We calculated the volume per atom and density of 7 crystals of space group C2/m with PBEsol, using VASP. The values are collected below. The mean atomic mass is not a calculated result. It follows from the formula.

| crystal | mean atomic mass (u) | volume per atom (Å³) | density (g/cm³) |
|---|---|---|---|
| GeSiC2 | 31.18 | 11.13 | 4.65 |
| Mg4HfTiO8 | 32.25 | 11.16 | 4.80 |
| Al5InN6 | 27.81 | 9.06 | 5.10 |
| NbO2 | 41.63 | 13.30 | 5.20 |
| Ga2Se3 | 75.27 | 22.52 | 5.55 |
| Fe2SO | 39.94 | 11.40 | 5.82 |
| CsLaNi4As4 | 80.63 | 18.94 | 7.07 |

Ga2Se3 has the largest volume per atom, at 22.52 Å³. Al5InN6 has the smallest, at 9.06 Å³. The volume per atom mostly follows the mean atomic mass. A crystal whose mean atomic mass is higher usually also has a larger volume per atom. The tendency does not hold for CsLaNi4As4 and Ga2Se3. With a mean atomic mass of 80.63 u against 75.27 u, CsLaNi4As4 still has a volume per atom of 18.94 Å³, which is smaller than the 22.52 Å³ of Ga2Se3.